Table of band gap, electron affinity and ionisation energy: films that contain nitrogen

For 7 films that contain nitrogen we calculated the band gap, electron affinity and ionisation energy with revPBE+D3(BJ) in CP2K 2026.2. The values are set out in the following table. All structures were first relaxed at the PBEsol level.

| crystal | crystal structure | film | band gap (eV) | electron affinity (eV) | ionisation energy (eV) |
|---|---|---|---|---|---|
| Ga2InN3(100) | Cmc2_1 | 9.9 Å | 1.35 | 4.6 | 5.99 |
| AlIn2BN4(100) | I-4 | 11.4 Å | 0.37 | 4.5 | 4.89 |
| ZnGeN2(100) | Pna2_1 | 10.9 Å | 1.11 | 4.3 | 5.37 |
| ZnSiN2(11-20) | P3m1 | 7.6 Å | 1.15 | 3.9 | 5.07 |
| GaN(10-10) | wurtzite | 11.0 Å | 1.70 | 3.9 | 5.57 |
| GaIn3AsN3(11-20) | P3m1 | 3.6 Å | 1.47 | 3.8 | 5.29 |
| Li2SnN2(11-20) | P-3m1 | 9.8 Å | 0.77 | 3.4 | 4.17 |

Crystals whose band gap is larger mostly show a higher ionisation energy as well. Compare ZnSiN2(11-20) with ZnGeN2(100): band gap 1.15 eV against 1.11 eV, ionisation energy 5.07 eV against 5.37 eV. Here the larger band gap comes with a lower ionisation energy, contrary to the tendency. For ionisation energy, the extremes are Ga2InN3(100) at 5.99 eV and Li2SnN2(11-20) at 4.17 eV, the former being the highest and the latter the lowest in the table.